## Crystals that contain cadmium: minimum direct gap, effective hole mass and effective electron mass

Values of minimum direct gap, effective hole mass and effective electron mass for 12 crystals that contain cadmium are given below. They were computed with Quantum ESPRESSO 7.5 using r2SCAN. Input structures: relaxed with PBEsol.

| crystal | minimum direct gap (eV) | hole mass (mₑ) | electron mass (mₑ) |
|---|---|---|---|
| CdZnS2 (P-4m2) | 1.891 | 0.373 | 0.168 |
| CaZn2Cd3S6 (P3m1) | 1.872 | 0.624 | 0.197 |
| CdF2 (fluorite) | 4.155 | 2.710 | 0.395 |
| CaZn2CdO4 (Amm2) | 1.232 | 0.737 | 0.242 |
| MgZn2Cd3S6 (P3m1) | 1.880 | 0.517 | 0.189 |
| CdS (wurtzite) | 1.524 | 0.381 | 0.147 |
| CaCd2P2 (P-3m1) | 1.288 | 0.207 | 0.157 |
| MgCd2S3 (P3m1) | 1.973 | 0.453 | 0.189 |
| CdS (zinc blende) | 1.435 | 0.329 | 0.141 |
| CdCO3 (R-3c) | 4.175 | 1.657 | 0.543 |
| MgCdHgS3 (P3m1) | 1.016 | 0.314 | 0.131 |
| ZnCd2S3 (P3m1) | 1.635 | 0.381 | 0.159 |

A larger minimum direct gap mostly goes with a larger effective electron mass. One exception: minimum direct gap is 1.891 eV for CdZnS2 and 1.232 eV for CaZn2CdO4, while effective electron mass is 0.168 mₑ for CdZnS2 and 0.242 mₑ for CaZn2CdO4, so the effective electron mass of CdZnS2 is smaller despite its larger minimum direct gap. Of all entries, CdCO3 has the largest minimum direct gap, at 4.175 eV, and MgCdHgS3 the smallest, at 1.016 eV. Mean minimum direct gap: 1.653 eV for the 8 crystals that contain sulfur, 2.712 eV for the rest.